Here we look at 20 crystals that contain potassium. Their band gaps were calculated in ABINIT with LDA, and the table below shows the results. The crystal structures used here had been relaxed beforehand with r2SCAN. The column with the mean atomic mass is derived from the formula and does not come from the calculations.

```
crystal,band gap (eV),mean atomic mass (u)
CsK (CsCl type),0.000,86.00
KGaSeO (Pmm2),0.000,50.95
K2InCuCl6 (Fm-3m),0.000,46.93
RbKInCuCl6 (F-43m),0.000,51.56
CsKSn2P2 (P3m1),0.547,78.56
K2PtC2 (P-3m1),0.878,59.46
K2PtBr6 (Fm-3m),0.916,83.63
K2SeBr6 (Fm-3m),1.451,70.73
RbKNb2O6 (I4mm),1.518,40.64
K2TaNbO6 (P4/mmm),1.547,44.80
K3LiO2 (Pn-3m),1.549,26.04
K2TaNbO6 (Fm-3m),1.751,44.80
K2TaNbO6 (Amm2),1.771,44.80
K2Te (antifluorite),1.935,68.60
KZnF3 (cubic perovskite),3.744,32.29
K2BrClO6 (R3m),4.239,28.95
Rb2KAsF6 (Fm-3m),4.369,39.89
K2TeOF4 (Cmcm),4.744,37.22
Rb2KScF6 (Fm-3m),6.272,36.90
Rb2KAlF6 (Fm-3m),6.423,35.10
```

On the whole, the band gap falls as the mean atomic mass rises: where the mean atomic mass is higher, the band gap is usually smaller. You can see an exception in Rb2KAsF6 and K3LiO2: Rb2KAsF6 has the higher mean atomic mass of the two, 39.89 u compared with 26.04 u, and still its band gap (4.369 eV) is larger than that of K3LiO2 (1.549 eV). Although the mean atomic mass of RbKNb2O6 (40.64 u) is close to that of Rb2KAsF6 (39.89 u), the band gap is 1.518 eV for RbKNb2O6 and 4.369 eV for Rb2KAsF6. The 5 crystals that contain fluorine have a mean band gap of 5.110 eV, while the others average 1.207 eV.

Keep in mind that these calculations say nothing about whether every crystal here can be made, and some are known only on paper.